The 12 gallium-doped crystals in the following table were each treated with PBEsol in the unnamed plane-wave code, and the table shows the calculated change in volume per atom, distance to the site's neighbours, maximum gap near the Fermi level and substitution energy.

```
crystal    crystal structure                      defect  change in volume (%)  mean distance to neighbours (Å)  max. gap near the Fermi level (eV)  substitution energy (eV)
Mg2HfGeO6                 R3  Ga-doped, cell of 40 atoms                  −1.2                            2.018                                 3.9                     6.624
RbKAl2F8                Cmmm  Ga-doped, cell of 24 atoms                   1.9                            1.888                                 6.4                     3.728
In2O3                   R-3c  Ga-doped, cell of 30 atoms                  −2.1                            2.050                                 1.2                    −0.437
Zn4SiSnO8                I-4  Ga-doped, cell of 28 atoms                   0.9                            1.879                                 1.5                     0.075
Y3InN4                I4/mmm  Ga-doped, cell of 32 atoms                  −0.3                            2.410                                 0.8                     0.212
CdSnO3                  Pnma  Ga-doped, cell of 40 atoms                  −1.2                            2.017                                 0.9                     1.675
SiGe3O8                 C2/m  Ga-doped, cell of 48 atoms                   1.8                            1.943                                 2.2                     4.228
Cu2O                   Pn-3m  Ga-doped, cell of 24 atoms                   1.4                            2.171                                 0.5                    −0.145
InCuSiSe4                I-4  Ga-doped, cell of 35 atoms                  −0.1                            2.416                                 1.0                     0.296
CdSiP2                 I-42d  Ga-doped, cell of 32 atoms                   0.8                            2.338                                 1.2                     0.743
Cd2AsBr                 P3m1  Ga-doped, cell of 36 atoms                   0.1                            2.434                                 0.2                     0.034
ScInSi2O7                 C2  Ga-doped, cell of 33 atoms                   2.4                            1.828                                 3.3                     5.648
```

At the top of the range for substitution energy is Ga-doped Mg2HfGeO6, with 6.624 eV. At the bottom is Ga-doped In2O3, with −0.437 eV. The maximum gap near the Fermi level and the substitution energy broadly move together. A crystal with a larger maximum gap near the Fermi level will usually have a higher substitution energy, though not always. Ga-doped Zn4SiSnO8 and Ga-doped CdSnO3 go against this tendency. The maximum gap near the Fermi level is larger for Ga-doped Zn4SiSnO8 (1.5 eV) than for Ga-doped CdSnO3 (0.9 eV), whereas the substitution energy of Ga-doped Zn4SiSnO8, 0.075 eV, is lower than that of Ga-doped CdSnO3, 1.675 eV. Ga-doped In2O3 likewise does not follow the trend when set against Ga-doped Y3InN4. Its maximum gap near the Fermi level is larger (1.2 eV versus 0.8 eV), whereas its substitution energy is lower (−0.437 eV versus 0.212 eV).